The table below lists the formation energy, minimum direct gap and effective electron mass of 10 crystals of space group P4/mmm, all calculated with PBEsol in VASP.

| crystal | formation energy (eV/atom) | minimum direct gap (eV) | electron mass (mₑ) |
|---|---|---|---|
| Cs4NiPtH4 | -0.1482 | 0.4 | 0.405 |
| Ca6AsPN2 | -1.1325 | 0.7 | 0.253 |
| CsLiPb2Br6 | -1.1683 | 1.5 | 0.200 |
| GaPb2SbO6 | -1.4570 | 0.7 | 0.221 |
| CsRbPb2Cl6 | -1.5105 | 1.8 | 0.254 |
| ZrSn3O6 | -1.8970 | 1.7 | 0.246 |
| BaSc2ZrO6 | -3.0121 | 1.3 | 0.745 |
| LuScAl2O6 | -3.0985 | 2.6 | 0.679 |
| Sr3HfTi2O9 | -3.3299 | 2.1 | 0.607 |
| Sr3ZrHf2O9 | -3.4355 | 3.7 | 0.501 |

Among the crystals in the table, Cs4NiPtH4 has the highest formation energy, at -0.1482 eV/atom, and Sr3ZrHf2O9 the lowest, at -3.4355 eV/atom. As a rule, though not without exceptions, the crystals whose minimum direct gap is larger are those whose formation energy is lower. A case that does not fit is that of CsRbPb2Cl6 and BaSc2ZrO6. The minimum direct gap is 1.8 eV for CsRbPb2Cl6 and 1.3 eV for BaSc2ZrO6, and the formation energy is -1.5105 eV/atom and -3.0121 eV/atom, so the crystal with the larger minimum direct gap here has the higher formation energy. The 6 crystals that contain oxygen have a mean formation energy of -2.7050 eV/atom, compared with -0.9899 eV/atom for the others.